These are calculated values, not measured ones: formation energy, density and mean nearest-neighbour distance for 11 crystals that contain titanium, computed with PBEsol using VASP.

| crystal | formation energy (eV/atom) | density (g/cm³) | mean nearest-neighbour distance (Å) |
|---|---|---|---|
| Ca2TiGeN4 (I-4) | -1.0911 | 3.9 | 2.0110 |
| Ba2SrTi3O9 (Cmm2) | -3.2378 | 5.8 | 2.0832 |
| ZrTiCd2O6 (P4/mmm) | -2.1534 | 6.1 | 2.0981 |
| Ba2TiRuO6 (Pmm2) | -2.5534 | 6.9 | 2.1410 |
| TiW2N3 (P-6m2) | -0.9084 | 12.8 | 2.1483 |
| Zr2HfTiN4 (I-4m2) | -1.9318 | 8.7 | 2.2018 |
| HfTiTa4Nb4C10 (P2/m) | -0.7287 | 10.9 | 2.2096 |
| TiSnO2 (R-3m) | -2.1219 | 5.0 | 2.2384 |
| TiAl2Co (R3m) | -0.1354 | 4.6 | 2.5302 |
| TiTa2VSi4 (Pmm2) | -0.4167 | 8.1 | 2.5793 |
| TiSi (CsCl type) | -0.3484 | 4.3 | 2.6660 |

There is a tendency for the mean nearest-neighbour distance to be larger where the formation energy is higher. Ca2TiGeN4 and Ba2TiRuO6 go against this: the formation energy of Ca2TiGeN4 is higher (-1.0911 eV/atom against -2.5534 eV/atom), yet its mean nearest-neighbour distance is smaller (2.0110 Å against 2.1410 Å). The 4 crystals that contain oxygen have a mean formation energy of -2.5166 eV/atom, against -0.7944 eV/atom for the rest. The formation energy ranges from -3.2378 eV/atom for Ba2SrTi3O9 up to -0.1354 eV/atom for TiAl2Co.